## Summary of computed work function, density of states near the Fermi level and mean nearest-neighbour distance for films that contain strontium

For 9 films that contain strontium, the work function, density of states near the Fermi level and mean nearest-neighbour distance were calculated with PBEsol using VASP. The results are given in the table below.

```
crystal,crystal structure,film,work function (eV),DOS within 0.2 eV of the Fermi level (states/eV per atom),mean nearest-neighbour distance (Å)
Ba3SrCa(100),–,"11 Å, Ca at the surface",2.6,1.2,4.04
SrCd(110),CsCl type,16.9 Å,2.9,0.9,3.37
SrHfSb2(11-20),R-3m,6.3 Å,3.7,0.9,2.94
Sr5Al12Sn8(100),–,"11 Å, Sn at the surface",3.9,0.5,2.84
Sr5Al3Ga5In2(11-20),–,"11 Å, In at the surface",3.8,0.8,2.82
Sr5Al3Ga5Sn2(11-20),–,"11 Å, Sn at the surface",3.8,0.6,2.81
SrAl4(100),I4/mmm,8.8 Å,3.8,0.4,2.79
SrPd2Ge2(100),I4/mmm,6.5 Å,3.7,0.5,2.60
Sr2N(11-20),R-3m,5.7 Å,2.3,0.6,2.37
```

Of the crystals in the table, Ba3SrCa(100) had the largest mean nearest-neighbour distance (4.04 Å) and Sr2N(11-20) the smallest mean nearest-neighbour distance (2.37 Å). A tendency was seen for the mean nearest-neighbour distance to be larger in crystals with a higher density of states near the Fermi level. The trend was broken by Sr5Al3Ga5Sn2(11-20) and Sr5Al12Sn8(100): although the density of states near the Fermi level was higher for Sr5Al3Ga5Sn2(11-20) (0.6 states/eV per atom) than for Sr5Al12Sn8(100) (0.5 states/eV per atom), the mean nearest-neighbour distance of Sr5Al3Ga5Sn2(11-20) was smaller, at 2.81 Å against 2.84 Å.